I ran PBE+U calculations in VASP on 9 crystals of space group P4_2/mnm that contain oxygen to get their volume per atom and maximum atomic spin moment. The table gives the results. The column with mean atomic mass is taken from the formula, not from any calculation.

| crystal | volume per atom (Å³) | max. spin moment of an atom (μB) | mean atomic mass (u) |
|---|---|---|---|
| Fe2ReO6 | 11.0 | 4.25 | 44 |
| Li3MnO3 | 10.4 | 3.80 | 18 |
| Co2SO6 | 9.1 | 2.99 | 27 |
| Ta2VO6 | 12.0 | 2.61 | 57 |
| NaCoAg2O3 | 14.3 | 1.92 | 49 |
| Na2Zn4Ni2O7 | 12.7 | 1.79 | 36 |
| K2Zn2Ni4O7 | 12.5 | 1.77 | 37 |
| K4Na2Ni2O5 | 18.1 | 1.60 | 31 |
| Cs2K4Ni2O5 | 21.5 | 1.59 | 48 |

Of all entries, Fe2ReO6 comes out with the largest maximum atomic spin moment (4.25 μB), while Cs2K4Ni2O5 has the smallest (1.59 μB). I see the volume per atom and the maximum atomic spin moment moving in opposite directions in most cases: a crystal with a larger volume per atom usually has a smaller maximum atomic spin moment. Fe2ReO6 does not fit this: its volume per atom is larger than that of Co2SO6 (11.0 Å³ against 9.1 Å³), yet its maximum atomic spin moment is larger (4.25 μB against 2.99 μB). The 4 crystals that contain nickel have a mean maximum atomic spin moment of 1.69 μB, the others one of 3.11 μB. Whether all of these crystals can be made is not something these calculations show. Some of them have only been proposed on paper.